We used VASP with MS2 to calculate the density and mean nearest-neighbour distance of 8 elemental crystals, and the table summarizes what came out.

| crystal | structure | density (g/cm³) | mean nearest-neighbour distance (Å) |
|---|---|---|---|
| Zr | fcc | 6.6 | 3.19 |
| Sb | R-3m | 6.9 | 2.93 |
| Sn | Pm-3m | 7.1 | 3.02 |
| Sn | I4_1/amd | 7.4 | 3.00 |
| Lu | hcp | 10.5 | 3.32 |
| Ag | fcc | 10.7 | 2.88 |
| Rh | fcc | 12.5 | 2.68 |
| Ru | fcc | 12.7 | 2.66 |

The density and the mean nearest-neighbour distance broadly move in opposite directions: a higher density usually comes with a smaller mean nearest-neighbour distance. Lu and Sb run against this tendency. Although the density of Lu is higher, 10.5 g/cm³ as against 6.9 g/cm³, its mean nearest-neighbour distance (3.32 Å) is larger than that of Sb (2.93 Å). Lu stands out with the largest mean nearest-neighbour distance, 3.32 Å, whereas the smallest value, 2.66 Å, is found for Ru.